**Computed mean nearest-neighbour distance and Poisson's ratio for crystals of three elements**

Calculations with EAM in LAMMPS 22 Jul 2025 were carried out for 21 crystals of three elements. The resulting mean nearest-neighbour distance and Poisson's ratio are summarized in the table.

| crystal | structure | mean nearest-neighbour distance (Å) | Poisson's ratio |
|---|---|---|---|
| TaW2Mo2 | C2/m | 2.728 | 0.30 |
| TiTaW2 | P4mm | 2.778 | 0.30 |
| TiTaMo2 | Imm2 | 2.766 | 0.31 |
| FeNi2Mo2 | C2/m | 2.531 | 0.31 |
| FeCo2Ni3 | P4mm | 2.499 | 0.32 |
| TaCoCu | Cmcm | 2.509 | 0.35 |
| CoNi2Pt | P4mm | 2.495 | 0.35 |
| Co2AgPd | P-6m2 | 2.643 | 0.36 |
| Cu3AgPt2 | Pm | 2.619 | 0.36 |
| FeNi2Pt | Pmmm | 2.473 | 0.36 |
| TiAlAg6 | Pmm2 | 2.875 | 0.36 |
| CoNiPd2 | Cm | 2.576 | 0.36 |
| Zr3Cu4Pd | Im-3m | 2.728 | 0.36 |
| Co4NiPt2 | C2/m | 2.495 | 0.37 |
| Cu3AgPt2 | Amm2 | 2.622 | 0.37 |
| Ta2CoMo | Heusler | 2.739 | 0.37 |
| Cu3AgPt | R3m | 2.601 | 0.37 |
| Co3Pd3Pt2 | P4mm | 2.584 | 0.37 |
| FeNiAu2 | P4/mmm | 2.687 | 0.38 |
| FeCo3Pt2 | P3m1 | 2.528 | 0.38 |
| AgAuPt | C2/c | 2.781 | 0.39 |

Values of the mean nearest-neighbour distance range from 2.473 Å for FeNi2Pt to 2.875 Å for TiAlAg6. A clear correlation between Poisson's ratio and mean nearest-neighbour distance is not found in the present data.